# Results for crystals of space group F-43m: elastic constant C12 and elastic constant C11

Below are elastic constant C12 and elastic constant C11 for 8 crystals of space group F-43m. All numbers come from our own PET-OMat-S calculations in UPET.

```
crystal   C12 (GPa)  C11 (GPa)
NiCuRhRu      240.2     144.24
Li2CuPb        37.8      58.94
TiAlWMo       177.7     213.64
KNdMgHg        22.0      33.12
Li2CuSn        44.3      74.19
Co5CuTe8       49.4     120.00
CaZrPt4       128.9     242.79
Li2CuGe        48.4      88.52
```

CaZrPt4 has the highest elastic constant C11 in the table, at 242.79 GPa, and KNdMgHg the lowest, at 33.12 GPa. We see a general tendency for a higher elastic constant C11 to go with a higher elastic constant C12. CaZrPt4 and NiCuRhRu do not fit the tendency. With the higher elastic constant C11 (242.79 GPa against 144.24 GPa), CaZrPt4 still has the lower elastic constant C12 (128.9 GPa against 240.2 GPa). We split the table: 3 crystals contain lithium and average 73.88 GPa for the elastic constant C11, the remaining ones 150.76 GPa. The elastic constant C11 declines steadily down the group: Li2CuGe 88.52 GPa, Li2CuSn 74.19 GPa, Li2CuPb 58.94 GPa. Only one element differs between neighbours.